## Computed maximum zone-centre phonon frequency without LO shift, Drude plasma energy and density for crystals that contain gallium

The 7 crystals that contain gallium in the table below were treated with PBEsol in the unnamed code, and their calculated maximum zone-centre phonon frequency without LO shift, Drude plasma energy and density are listed. It should be borne in mind that the mean atomic mass is determined by the formula and not by the calculations.

| crystal | mean atomic mass (u) | max. phonon at Γ, no LO shift (cm⁻¹) | Drude plasma energy (eV) | density (g/cm³) |
|---|---|---|---|---|
| Ca3GaO (Pm-3m) | 41.2 | 297.2 | 3.5 | 3.2 |
| Sc2GaCu (P4/mmm) | 55.8 | 269.6 | 4.3 | 5.3 |
| LaAlGa (P-6m2) | 78.5 | 328.6 | 3.7 | 5.5 |
| GaInAsN (Pmm2) | 68.4 | 442.9 | 3.3 | 6.1 |
| Ti2GaMo (P4/mmm) | 65.4 | 295.8 | 4.2 | 7.1 |
| TiGa2Ag (P3m1) | 73.8 | 244.7 | 3.6 | 7.4 |
| Ga2CuIr (P4/mmm) | 98.8 | 231.3 | 4.8 | 12.2 |

Ga2CuIr shows the highest Drude plasma energy (4.8 eV) and GaInAsN the lowest (3.3 eV). In general, the Drude plasma energy tends to be lower where the maximum zone-centre phonon frequency without LO shift is higher. Ti2GaMo and TiGa2Ag depart from this pattern: with 295.8 cm⁻¹ against 244.7 cm⁻¹, Ti2GaMo has the higher maximum zone-centre phonon frequency without LO shift, yet its Drude plasma energy of 4.2 eV is higher than the 3.6 eV found for TiGa2Ag.